# Computed elastic constant C12, shear modulus, density and longitudinal speed of sound for crystals that contain titanium

Listed below are elastic constant C12, shear modulus, density and longitudinal speed of sound of 12 crystals that contain titanium. Every value was calculated with HSE06 using the unnamed plane-wave code.

```
crystal	structure	C12 (GPa)	shear modulus (GPa)	density (g/cm³)	longitudinal speed of sound (km/s)
TiMnIrGe	F-43m	158.9	137.9	11.5	6.087
TiAl5Ir	P4/mmm	56.0	71.6	5.5	6.370
TiNiGe	half-Heusler	111.4	95.0	6.8	6.559
TiAlWC	P-3m1	64.2	136.5	8.4	6.560
TiAl5Cu	P4/mmm	40.7	46.5	3.7	6.645
Ti7NbC4	R3m	105.6	74.0	5.0	7.203
Ti3N	P6_322	143.7	84.5	4.8	7.803
TiMo3N4	P-3m1	239.7	229.7	8.4	8.985
Ti3N2	R-3m	97.0	159.2	5.2	9.278
Ti3MoN4	P-6m2	222.9	200.5	6.4	9.559
TiO2	rutile	195.2	126.6	4.3	9.775
Ti3VC4	I4/mmm	138.7	224.9	5.2	10.644
```

With 239.7 GPa, TiMo3N4 has the highest elastic constant C12 in the table, while TiAl5Cu has the lowest, 40.7 GPa. As a rule, a higher shear modulus goes with a higher elastic constant C12 in this table.

Ti3N2 runs against this: its shear modulus is higher than that of Ti3N (159.2 GPa against 84.5 GPa), yet its elastic constant C12, 97.0 GPa, is lower than the 143.7 GPa of Ti3N. The 3 crystals that contain aluminium have a mean elastic constant C12 of 53.6 GPa, the others one of 157.0 GPa. With a shear modulus of 137.9 GPa and 136.5 GPa, TiMnIrGe and TiAlWC are close, but their elastic constant C12 differs clearly, 158.9 GPa against 64.2 GPa.